**The volume per atom, density and density of states near the Fermi level of crystals that contain molybdenum**

For 11 crystals that contain molybdenum, the volume per atom, density and density of states near the Fermi level were calculated with PBE+D3(BJ) using GPAW, and the results are gathered in the following table. The mean atomic mass listed in the table is not a result of the calculations but follows directly from the chemical formula.

| crystal | volume per atom (Å³) | density (g/cm³) | mean atomic mass (u) | DOS within 0.2 eV of the Fermi level (states/eV per atom) |
|---|---|---|---|---|
| WMoI2N2 (P-6m2) | 15.97 | 9.732 | 93.6 | 0.43 |
| ReMoTe4 (P-6m2) | 23.97 | 9.152 | 132.1 | 0.57 |
| MoSbF (P-6m2) | 18.12 | 7.231 | 78.9 | 0.77 |
| TiMoTe2Se2 (P-6m2) | 22.21 | 6.941 | 92.8 | 0.52 |
| ReMoS4 (Pm) | 16.97 | 6.693 | 68.4 | 0.47 |
| HfMoS4 (Cm) | 18.76 | 5.941 | 67.1 | 0.52 |
| TiMoSe3S (P3m1) | 19.60 | 5.829 | 68.8 | 0.21 |
| MoSnSe2S2 (Pm) | 20.99 | 5.759 | 72.8 | 0.36 |
| MoS2 (R-3m) | 16.83 | 5.264 | 53.4 | 0.34 |
| NbMo2S6 (Cm) | 17.32 | 5.084 | 53.0 | 0.37 |
| MoSnS4 (Cm) | 19.51 | 4.864 | 57.1 | 0.34 |

Looking across the table, the density is mostly higher where the density of states near the Fermi level is higher, even if this does not hold for every pair of crystals. The comparison between NbMo2S6 and TiMoSe3S does not fit this picture. The density of states near the Fermi level of NbMo2S6 is 0.37 states/eV per atom, higher than the 0.21 states/eV per atom of TiMoSe3S, but the density of NbMo2S6 is lower, at 5.084 g/cm³ compared with 5.829 g/cm³. A further exception is found for TiMoTe2Se2 and WMoI2N2. Of the two, TiMoTe2Se2 has the higher density of states near the Fermi level (0.52 states/eV per atom against 0.43 states/eV per atom), yet its density of 6.941 g/cm³ is lower than the 9.732 g/cm³ of WMoI2N2.